Calculated elastic constant C12 and Debye temperature for crystals that contain cobalt

We start from 10 crystals that contain cobalt. For each of them the table gives the elastic constant C12 and Debye temperature, calculated at the HSE06 level with the unnamed plane-wave code.

| crystal | structure | C12 (GPa) | elastic Debye temperature (K) |
|---|---|---|---|
| CoPtCl6 | R-3 | 15.78 | 262.7 |
| TiCo2Si2 | I4/mmm | 142.24 | 614.0 |
| ZrCo2Si2 | I4/mmm | 129.46 | 629.5 |
| ScCo | CsCl type | 65.75 | 527.9 |
| Al2Co | antifluorite | 88.46 | 475.5 |
| CoPtH6 | R-3 | 19.58 | 346.5 |
| CoGe2 | I4/mcm | 76.29 | 405.4 |
| AlGa2Co2 | P-3m1 | 112.98 | 452.8 |
| CoPtSi | half-Heusler | 134.67 | 385.2 |
| In2Co | P4/mmm | 43.01 | 302.7 |

In most cases, the crystal with the higher Debye temperature also has the higher elastic constant C12. The tendency does not hold for ScCo and CoPtSi. The Debye temperature of ScCo is higher, 527.9 K against 385.2 K, but its elastic constant C12, 65.75 GPa, is lower than that of CoPtSi, 134.67 GPa.